## Calculated net spin moment per atom and surface energy: films with (110) faces

Let me start with what is in the table: 9 films with (110) faces and their net spin moment per atom and surface energy, each value from a VASP 6.6.1 calculation with PBEsol.

| crystal | crystal structure | film | net moment per atom (μB) | surface energy (J/m²) |
|---|---|---|---|---|
| MnFe2Co(110) | P4mm | 3.9 Å | 2.6 | 2.89 |
| Mn2CoAu(110) | P4/mmm | 4.2 Å | 2.3 | 1.84 |
| MnPt(110) | P4/mmm | 10.1 Å | 2.2 | 2.07 |
| Mn2AlAu(110) | Pmmm | 4.5 Å | 1.8 | 1.53 |
| Fe2CoNi2(110) | I4mm | 3.5 Å | 1.8 | 2.67 |
| FePd(110) | P4/mmm | 3.8 Å | 1.7 | 2.11 |
| Mn2ZnAl(110) | P4/mmm | 3.8 Å | 1.7 | 2.03 |
| Ni2Pt(110) | I4/mmm | 5.6 Å | 0.6 | 2.45 |
| TiMnRhGe(110) | F-43m | 6.3 Å | 0.5 | 2.12 |

Nothing in the table has a net spin moment per atom above that of MnFe2Co(110), 2.6 μB, or below that of TiMnRhGe(110), 0.5 μB. As for surface energy and net spin moment per atom, I can't see a clear link between them in these numbers. Similar surface energy doesn't mean similar net spin moment per atom, as FePd(110) (2.11 J/m²) and TiMnRhGe(110) (2.12 J/m²) show with a net spin moment per atom of 1.7 μB and 0.5 μB respectively.